**Computed volume per atom and density for a set of elemental crystals**

For 17 elemental crystals, the volume per atom and density were calculated with B3LYP using VASP 6.6.1, and the results are collected in the table below.

```
crystal      volume per atom (Å³)  density (g/cm³)
Pd (fcc)                     15.7             11.2
W (bcc)                      16.2             18.8
Li (bcc)                     20.2              0.6
Ga (C2/c)                    20.2              5.7
Au (hcp)                     19.4             16.9
Bi (bcc)                     32.2             10.8
Sb (P2_1/m)                  33.0              6.1
Hf (Pm-3m)                   25.4             11.7
Ti (bcc)                     17.3              4.6
Au (Pm-3m)                   22.0             14.9
In (bcc)                     29.1              6.5
As (Pm-3m)                   21.1              5.9
Pb (fcc)                     32.8             10.5
Sb (Pm-3m)                   30.2              6.7
Ge (Pm-3m)                   21.0              5.7
Ag (fcc)                     19.3              9.3
Nb (Pm-3m)                   21.2              7.3
```

At 33.0 Å³, the volume per atom of Sb (P2_1/m) is the largest in the set. At the other end, Pd has a volume per atom of 15.7 Å³. Sorting by volume per atom does not bring the density into any recognisable order. For any crystal, the density equals the mean atomic mass over the volume per atom. When these are given in u and Å³, a factor of 1.6605 converts the ratio to g/cm³.